What follows is a table of mean nearest-neighbour distance, density and minimum direct gap for 14 crystals of three elements, computed with PBEsol in GPAW. The mean atomic mass column did not need any calculation, since it comes straight from the chemical formula.

```
crystal	mean atomic mass (u)	mean nearest-neighbour distance (Å)	density (g/cm³)	minimum direct gap (eV)
Sn2P2O7 (P2_1/c)	37.4	1.65	4.08	3.3
GeSnO4 (F-43m)	42.6	1.77	2.84	1.9
BiAsO4 (I-4)	58.0	1.80	4.08	3.3
Ta2ZnO6 (C2)	58.1	1.88	7.80	4.0
ZrTiO4 (Pmn2_1)	33.8	1.89	3.00	3.4
ZrGeO3 (Amm2)	42.4	1.95	5.07	2.9
HfGe2N4 (R3m)	54.3	1.98	8.02	1.0
SnPbO3 (R32)	74.8	2.15	8.40	1.4
BaHgO2 (P3_121)	92.5	2.16	7.87	2.6
CaZrN2 (R-3m)	39.8	2.30	5.10	1.0
La5AlO9 (P3m1)	57.7	2.30	6.41	2.8
AlIn5P6 (P-4m2)	65.6	2.50	4.46	0.9
Cd3HgS4 (Cm)	83.3	2.52	5.56	0.6
ZnCd3Te4 (P-4m2)	114.1	2.74	5.87	0.7
```

The minimum direct gap and the mean nearest-neighbour distance mostly move in opposite directions here, with a larger minimum direct gap usually meaning a smaller mean nearest-neighbour distance. The tendency does not hold for La5AlO9 and HfGe2N4. Although La5AlO9 has a larger minimum direct gap (2.8 eV against 1.0 eV), its mean nearest-neighbour distance (2.30 Å) is larger than that of HfGe2N4 (1.98 Å). Likewise, ZrTiO4 has a larger minimum direct gap than GeSnO4 (3.4 eV and 1.9 eV), but the mean nearest-neighbour distance of ZrTiO4 is larger than that of GeSnO4, with 1.89 Å against 1.77 Å. The mean nearest-neighbour distance ranges from 1.65 Å for Sn2P2O7 up to 2.74 Å for ZnCd3Te4.